**Calculated band gaps of crystals that contain zinc**

The table below lists the band gaps of 6 crystals that contain zinc, calculated at the PBE+D3(BJ) level with GPAW. Prior to these calculations, all structures were relaxed with PBE. The mean atomic mass requires no calculation, as it is fixed by the chemical formula.

\begin{tabular}{lrrr}
\hline
crystal & structure & mean atomic mass (u) & band gap (eV) \\
\hline
ZnO & P4\_2/mnm & 41 & 0.744 \\
Zn3Ag3Sn2 & Pmm2 & 95 & 0.000 \\
Zn7HgSe8 & Pm & 81 & 0.669 \\
ZnCdSeS & I2\_12\_12\_1 & 72 & 1.036 \\
CaZnCd & Ima2 & 73 & 0.000 \\
ZnAlInO4 & Imma & 39 & 2.010 \\
\hline
\end{tabular}

With mean atomic masses of 72 u and 73 u, ZnCdSeS and CaZnCd are nearly alike in this respect, whereas their band gaps, 1.036 eV and 0.000 eV, are clearly not. The band gap tends to decrease as the mean atomic mass increases, so that crystals whose mean atomic mass is higher mostly show a smaller band gap. This trend does not hold for every pair, however. Of Zn7HgSe8 and CaZnCd, Zn7HgSe8 has the higher mean atomic mass (81 u against 73 u), yet its band gap (0.669 eV) is larger than that of CaZnCd (0.000 eV).